For 20 point defects in crystals that contain arsenic, the change in volume per atom and distance to the site's neighbours below were calculated with PET-OMAD-S in UPET 0.3.1.

```
crystal,crystal structure,defect,change in volume (%),mean distance to neighbours (Å)
AgAsPI,Pmm2,"Si-doped, cell of 32 atoms",-0.360,2.311
AlAs,rock salt,"Cd-doped, cell of 32 atoms",1.414,2.735
In4As3P,P-42m,"Sn-doped, +1.6% biaxial strain in the (001) plane, cell of 32 atoms",1.530,2.761
PtAs,NiAs type,25% Ge,-0.914,2.589
SrCd2As2,P-3m1,"Li-doped, cell of 30 atoms",-0.659,2.697
La2Zn2SbAsO2,P4mm,"Al-doped, cell of 32 atoms",1.044,2.806
AlIn4Sb4As,R3m,"Mg-doped, cell of 30 atoms",-0.230,2.760
TaNb2MoAs8,Cm,6.25% Al,-0.028,2.795
AlGa3SbAs3,P3m1,"Si-doped, cell of 32 atoms",-0.265,2.428
In2SbAs,P-4m2,"Mg-doped, cell of 32 atoms",-0.419,2.693
Al2Ga2Sb3As,R3m,16.7% Sn,0.051,2.688
AlGa5As6,P3m1,"Pb-doped, cell of 36 atoms",2.012,2.706
GaAs,Pa-3,"In-doped, cell of 32 atoms",1.385,2.628
Al3GaAs2N2,R3m,"S-doped, cell of 32 atoms",4.713,2.421
AlInAsP,R3m,25% Sn,0.885,2.665
Al5GaAs6,Pmm2,"Sn-doped, cell of 24 atoms",2.458,2.592
Ga6Sb2As3P,Pmm2,16.7% Sn,5.034,2.686
Al7As5P2,R3m,"Sn-doped, cell of 42 atoms",0.972,2.561
Ta2AsP,Imm2,"Hf-doped, cell of 36 atoms",0.705,2.601
BaPd2AsP,P4mm,16.7% Sr,-1.919,3.396
```

Across these entries, distance to the site's neighbours and change in volume per atom vary without a clear connection. The largest change in volume per atom belongs to Ga6Sb2As3P with 16.7% Sn, the smallest to BaPd2AsP with 16.7% Sr.